Computed defect formation energy, maximum shift of a host atom and outward shift of the neighbours for a set of point defects in crystals that contain oxygen

Calculated values (PBEsol, VASP 6.6.1) of the defect formation energy, maximum shift of a host atom and outward shift of the neighbours for 10 point defects in crystals that contain oxygen follow.

```json
[
  {"crystal": "ZrO2", "crystal structure": "Pca2_1", "defect": "Zr vacancy, cell of 23 atoms", "defect formation energy (eV)": 5.6, "max. shift of a host atom (Å)": 0.92, "mean outward shift of neighbours (Å)": 0.256},
  {"crystal": "ZnSiO3", "crystal structure": "Imm2", "defect": "O vacancy (site 1 of 4), cell of 29 atoms", "defect formation energy (eV)": 5.3, "max. shift of a host atom (Å)": 0.81, "mean outward shift of neighbours (Å)": -0.237},
  {"crystal": "Sr2HfTiO6", "crystal structure": "I4/m", "defect": "Ti-on-Sr antisite, cell of 30 atoms", "defect formation energy (eV)": 3.3, "max. shift of a host atom (Å)": 0.73, "mean outward shift of neighbours (Å)": -0.063},
  {"crystal": "La2O3", "crystal structure": "P6/mmm", "defect": "La vacancy, +2% biaxial strain in the (0001) plane, cell of 29 atoms", "defect formation energy (eV)": 10.5, "max. shift of a host atom (Å)": 0.40, "mean outward shift of neighbours (Å)": 0.206},
  {"crystal": "TiIrO4", "crystal structure": "P-42_1m", "defect": "Ti vacancy, cell of 23 atoms", "defect formation energy (eV)": 10.0, "max. shift of a host atom (Å)": 0.25, "mean outward shift of neighbours (Å)": 0.141},
  {"crystal": "GaAgO2", "crystal structure": "R-3m", "defect": "Ga vacancy, cell of 27 atoms", "defect formation energy (eV)": 7.7, "max. shift of a host atom (Å)": 0.20, "mean outward shift of neighbours (Å)": 0.196},
  {"crystal": "Mg2GeSnO6", "crystal structure": "R3", "defect": "Ge-on-Mg antisite (site 1 of 2), cell of 40 atoms", "defect formation energy (eV)": 4.8, "max. shift of a host atom (Å)": 0.19, "mean outward shift of neighbours (Å)": 0.103},
  {"crystal": "ZnCdSiO4", "crystal structure": "I2_12_12_1", "defect": "Cd vacancy, cell of 27 atoms", "defect formation energy (eV)": 5.4, "max. shift of a host atom (Å)": 0.16, "mean outward shift of neighbours (Å)": 0.018},
  {"crystal": "PbTiO3", "crystal structure": "P4mm", "defect": "Ti-on-Pb antisite, cell of 30 atoms", "defect formation energy (eV)": -1.4, "max. shift of a host atom (Å)": 0.13, "mean outward shift of neighbours (Å)": -0.053},
  {"crystal": "BaTiO3", "crystal structure": "P4mm", "defect": "O vacancy (next to 2 Ti), −1% biaxial strain in the (001) plane, cell of 29 atoms", "defect formation energy (eV)": 5.6, "max. shift of a host atom (Å)": 0.11, "mean outward shift of neighbours (Å)": 0.090}
]
```

Outward shift of the neighbours and defect formation energy tend to rise together in this table. The tendency fails for the Zr vacancy in ZrO2 and the Ti vacancy in TiIrO4. Although the Zr vacancy in ZrO2 has the larger outward shift of the neighbours (0.256 Å against 0.141 Å), its defect formation energy is lower (5.6 eV against 10.0 eV). One more exception: for the Ge-on-Mg antisite in Mg2GeSnO6 the outward shift of the neighbours is larger than for the Cd vacancy in ZnCdSiO4, 0.103 Å compared with 0.018 Å, but the defect formation energy is lower, 4.8 eV compared with 5.4 eV. Of all entries, the Zr vacancy in ZrO2 has the largest outward shift of the neighbours, at 0.256 Å, and the O vacancy in ZnSiO3 the smallest, at −0.237 Å.

Defect energies: neutral defects, with atoms exchanged with the pure elements.